# Films with (110) faces that contain sulfur and their calculated band gap and electron affinity

The table below lists the band gap and electron affinity of 14 films with (110) faces that contain sulfur, calculated with LDA in GPAW. Structural relaxation was carried out separately, with PBEsol, prior to these calculations.

| crystal | crystal structure | film | band gap (eV) | electron affinity (eV) |
|---|---|---|---|---|
| Hf3Sn3Se2S10(110) | – | 8 Å, Se at the surface | 0.663 | 5.6 |
| Hf3Sn3Te2S10(110) | – | 8 Å, Te at the surface | 0.258 | 5.5 |
| Hf3Sn3S10O2(110) | – | 8 Å, O at the surface | 0.694 | 5.4 |
| HgS(110) | – | 12 Å, S at the surface | 0.388 | 5.3 |
| Hg2SeS(110) | Pmc2_1 | 7.4 Å | 0.582 | 5.0 |
| Cd2SeS(110) | P4/mmm | 5.5 Å | 0.505 | 5.0 |
| CdS(110) | zinc blende | 10.3 Å | 1.409 | 4.7 |
| AgGaS2(110) | I-42d | 10.0 Å | 1.587 | 4.6 |
| CuInS2(110) | I-42d | 7.8 Å | 0.699 | 4.5 |
| SnS(110) | Pnma | 7.5 Å | 0.992 | 4.4 |
| Zn2SeS(110) | – | 8 Å, S at the surface | 1.860 | 4.2 |
| ZnS(110) | zinc blende | 5.7 Å | 2.311 | 3.9 |
| Pb2SeS(110) | P4/mmm | 12.0 Å | 0.922 | 3.6 |
| RbInS2(110) | I-42d | 10.4 Å | 1.929 | 3.4 |

As a rule, though not without exceptions, a larger electron affinity goes together with a smaller band gap in this table. An exception is Hf3Sn3Se2S10(110): its electron affinity (5.6 eV) is larger than that of HgS(110) (5.3 eV), yet its band gap (0.663 eV) is larger than that of HgS(110) (0.388 eV). A mean electron affinity of 5.5 eV is found for the 3 crystals that contain hafnium, compared with 4.4 eV for the remainder. Of the crystals listed, Hf3Sn3Se2S10(110) has the largest electron affinity, at 5.6 eV, while RbInS2(110) has the smallest, at 3.4 eV.